## Crystals of two elements: computed Young's modulus, transverse speed of sound and density

The table below lists the Young's modulus, transverse speed of sound and density of 10 crystals of two elements, calculated with HISS in the unnamed code.

```
crystal     structure  Young's modulus (GPa)  transverse speed of sound (km/s)  density (g/cm³)
Na3P        ReO3 type                     18                             2.656             1.01
Au3N        ReO3 type                     87                             1.560            12.96
NiGe2        fluorite                    106                             2.272             7.54
AlAg          WC type                    112                             2.515             6.74
Lu2C             R-3m                    133                             2.381             9.59
Al2Co    antifluorite                    140                             3.488             4.35
NiSi2        fluorite                    160                             3.446             4.99
Ta5Nb            R-3m                    189                             2.160            14.97
ScCo        CsCl type                    250                             4.226             5.84
Al2Ru            Fddd                    321                             4.521             6.38
```

The lowest density is obtained for Na3P (1.01 g/cm³) and the highest density for Ta5Nb (14.97 g/cm³). Where a crystal has a higher transverse speed of sound than another, its density is in most cases lower. Exceptions exist, such as Al2Ru compared with Na3P. The transverse speed of sound of Al2Ru (4.521 km/s) is higher than that of Na3P (2.656 km/s), but its density (6.38 g/cm³) is higher than 1.01 g/cm³.